Computed Grüneisen parameter and bulk modulus, crystals of space group Pnma

Listed below are 7 crystals of space group Pnma with their Grüneisen parameter and bulk modulus. All values were calculated with PET-OMAD-S, using UPET 0.3.1.

| crystal | Grüneisen parameter at 300 K | bulk modulus (GPa) |
|---|---|---|
| HfFeSi | 1.578 | 179 |
| HfNiSi | 1.690 | 170 |
| TiPdSi | 1.758 | 166 |
| ZrPdSi | 1.764 | 156 |
| ScPdSi | 1.815 | 130 |
| HfPdSi | 1.843 | 165 |
| TiPtSi | 1.933 | 187 |

TiPtSi has the largest Grüneisen parameter in the table, at 1.933, and HfFeSi the smallest, at 1.578. The Grüneisen parameter and the bulk modulus show no obvious connection here. In the series TiPdSi 1.758, ZrPdSi 1.764, HfPdSi 1.843, one element moves down a group and the Grüneisen parameter rises at each step. Among the crystals, the 3 that contain hafnium average 1.704 in Grüneisen parameter. The others average 1.817.